Drude plasma energy and maximum zone-centre phonon frequency without LO shift for a set of crystals that contain silver

The table lists the Drude plasma energy and maximum zone-centre phonon frequency without LO shift of 20 crystals that contain silver, calculated with r2SCAN in the unnamed code.

| crystal | structure | Drude plasma energy (eV) | max. phonon at Γ, no LO shift (cm⁻¹) |
|---|---|---|---|
| AgIrRuMo | P3m1 | 6.2 | 258 |
| ScAg | CsCl type | 5.4 | 164 |
| AgIrWMo | Pmm2 | 4.8 | 237 |
| Cu2AgRu | P4/mmm | 5.6 | 232 |
| AgRh3 | P4/mmm | 6.4 | 245 |
| Cu2AgIr | P4/mmm | 6.3 | 240 |
| LaAg | CsCl type | 5.1 | 96 |
| TiGa2Ag | I-4m2 | 5.0 | 243 |
| AgPtW2 | Pmm2 | 4.7 | 207 |
| TaAgPtRu | F-43m | 2.9 | 202 |
| AgIr2W | P4/mmm | 7.2 | 189 |
| Nb3Ag | Cu3Au type | 6.2 | 220 |
| AgIrW2 | Pmm2 | 4.8 | 222 |
| AgPd2Sn | P4/mmm | 6.7 | 187 |
| Al2CuAg | P3m1 | 6.7 | 342 |
| NaAg2 | cubic Laves | 6.1 | 214 |
| GaAgPtRu | F-43m | 5.2 | 210 |
| Cu2AgSn | P-6m2 | 8.2 | 260 |
| TaNbAg2 | P4/mmm | 6.9 | 194 |
| AgAu2Sn | P-6m2 | 7.2 | 146 |

The highest maximum zone-centre phonon frequency without LO shift in the table belongs to Al2CuAg (342 cm⁻¹), the lowest to LaAg (96 cm⁻¹). There is no obvious connection here between the maximum zone-centre phonon frequency without LO shift and the Drude plasma energy. The 4 crystals that contain copper have a mean maximum zone-centre phonon frequency without LO shift of 268 cm⁻¹, compared with 202 cm⁻¹ for the others.